## Films with (001) faces that contain nickel, computed surface energy and mean nearest-neighbour distance

Listed here are 14 films with (001) faces that contain nickel together with their surface energy and mean nearest-neighbour distance, each calculated with SevenNet-0 in SevenNet.

```
crystal          crystal structure    film  surface energy (J/m²)  mean nearest-neighbour distance (Å)
Ni3Sn2Sb2(001)                C2/m  10.4 Å                    0.5                                 2.55
In2Ni3Bi2(001)                C2/m  15.4 Å                    0.6                                 2.60
CoNiAs2(001)                  Pnnm  12.7 Å                    0.9                                 2.34
Ni2SiGe(001)                P2_1/m  11.3 Å                    1.0                                 2.32
CoNi2PtSi4(001)             P2_1/m   7.7 Å                    1.0                                 2.34
NiCu5(001)                    P2/m  18.7 Å                    1.2                                 2.51
Fe2NiPt3(001)                 P2/m  13.2 Å                    1.3                                 2.57
ZrNi4As2(001)             P4_2/mnm   7.4 Å                    1.3                                 2.41
LuNi4As2(001)             P4_2/mnm   7.4 Å                    1.4                                 2.42
NiPd(001)                     Pmmn  10.8 Å                    1.4                                 2.52
ZrNi(001)                     Cmcm  10.1 Å                    1.7                                 2.59
HfNi(001)                     Cmcm   4.1 Å                    1.9                                 2.56
Ni(001)                        fcc   3.5 Å                    2.1                                 2.45
Co4Ni(001)                    Immm   6.1 Å                    2.2                                 2.42
```

Comparing the surface energy with the mean nearest-neighbour distance across the table reveals no clear pattern. The surface energy ranges from 0.5 J/m² for Ni3Sn2Sb2(001) to 2.2 J/m² for Co4Ni(001).